**Outward shift of the neighbours, defect formation energy and maximum shift of a host atom of gallium vacancies**

For 16 gallium vacancies, outward shift of the neighbours, defect formation energy and maximum shift of a host atom were calculated with PBE, using VASP. The results are collected below.

```
crystal      crystal structure                                                                defect  mean outward shift of neighbours (Å)  defect formation energy (eV)  max. shift of a host atom (Å)
CaGa2Sb2                  R-3m                                          Ga vacancy, cell of 34 atoms                                  -0.5                           1.4                          1.199
AlGa3InSb5                Imm2                            Ga vacancy (site 1 of 3), cell of 29 atoms                                  -0.3                           2.2                          0.412
GaInSb2                    R3m                                          Ga vacancy, cell of 27 atoms                                  -0.3                           2.3                          0.745
GaIn3Sb2As2                R3m                                          Ga vacancy, cell of 31 atoms                                  -0.3                           2.2                          0.405
GaAs               zinc blende                                          Ga vacancy, cell of 31 atoms                                  -0.2                           2.6                          0.207
Ga2SbAs                    R3m                  Ga vacancy (next to 3 As and 1 Sb), cell of 27 atoms                                  -0.2                           2.5                          0.384
Ga3SbAs2                  P3m1                            Ga vacancy (site 2 of 6), cell of 35 atoms                                  -0.2                           2.9                          0.280
AlGa2P3                   P3m1                            Ga vacancy (site 2 of 2), cell of 23 atoms                                   0.0                           4.2                          0.052
Al3GaP4                  P-43m                                          Ga vacancy, cell of 31 atoms                                   0.0                           4.6                          0.035
AlGaSe3                    R-3                                          Ga vacancy, cell of 29 atoms                                   0.0                           3.2                          0.178
Zr4AlGaC2                P-6m2                                          Ga vacancy, cell of 31 atoms                                   0.0                           2.4                          0.108
GaP                       R-3m                                          Ga vacancy, cell of 27 atoms                                   0.0                           2.8                          0.538
YScGaN3                   P3m1  Ga vacancy, −3% biaxial strain in the (0001) plane, cell of 23 atoms                                   0.1                           5.6                          0.141
ScAlGaN3                  Imm2                                          Ga vacancy, cell of 29 atoms                                   0.1                           4.7                          0.172
Ga2PN                     P3m1                            Ga vacancy (next to 1 N), cell of 35 atoms                                   0.1                           2.2                          0.493
AlGaPN                    P3m1                                          Ga vacancy, cell of 35 atoms                                   0.3                           3.0                          0.453
```

A higher defect formation energy tends to come with a smaller maximum shift of a host atom. The Ga vacancy in AlGaPN and the Ga vacancy in Zr4AlGaC2 go against this. The Ga vacancy in AlGaPN has the higher defect formation energy (3.0 eV against 2.4 eV), yet its maximum shift of a host atom, 0.453 Å, is larger than that of the Ga vacancy in Zr4AlGaC2, 0.108 Å. The highest defect formation energy belongs to the Ga vacancy in YScGaN3 with 5.6 eV, the lowest defect formation energy to the Ga vacancy in CaGa2Sb2 with 1.4 eV. The 6 crystals that contain antimony have a mean defect formation energy of 2.2 eV, the others one of 3.5 eV. The defects are neutral, and their energies are for atoms exchanged with the pure elements.